Minimum direct gaps of crystals that contain copper

Let us work through a set of 13 crystals that contain copper. Their minimum direct gaps were calculated with VASP 6.6.1 at the PBE0 level and are listed below. Keep in mind that the geometries come from an earlier relaxation with PBEsol. Unlike the other columns, the mean atomic mass was not calculated with the method above but worked out from the formula.

```
crystal,structure,minimum direct gap (eV),mean atomic mass (u)
Tl5CuSe8,P-42m,0.834,123
Tl3Cu5O4,C2,2.141,83
Ga5CuSe8,P-42m,2.295,75
TaCu3S4,P-43m,4.158,62
CuAgO,Cmcm,3.298,62
Cs2CuSbF6,P4/mmm,2.310,57
Cu6MoSnS8,Pm,1.778,53
Sc2Cu2SeS3,C2,3.085,49
VCu3S4,P-43m,3.187,46
RbTiCuN2,P-4m2,3.042,45
AlInCu2O4,P-3m1,4.177,42
GaCuO2,P6_3/mmc,4.569,41
LiAl4Cu3O8,C2,3.839,27
```

In most rows, the minimum direct gap is smaller when the mean atomic mass is higher. This is a tendency rather than a strict rule. A departure from this is found for TaCu3S4 and RbTiCuN2. Although the mean atomic mass of TaCu3S4 is higher (62 u versus 45 u), its minimum direct gap is larger (4.158 eV versus 3.042 eV).

The same kind of exception turns up again for CuAgO and Cu6MoSnS8. Here CuAgO has the higher mean atomic mass, 62 u against 53 u for Cu6MoSnS8, yet its minimum direct gap of 3.298 eV is larger than the 1.778 eV found for Cu6MoSnS8. Of all the crystals listed, GaCuO2 has the largest minimum direct gap, 4.569 eV, while Tl5CuSe8 has the smallest, 0.834 eV.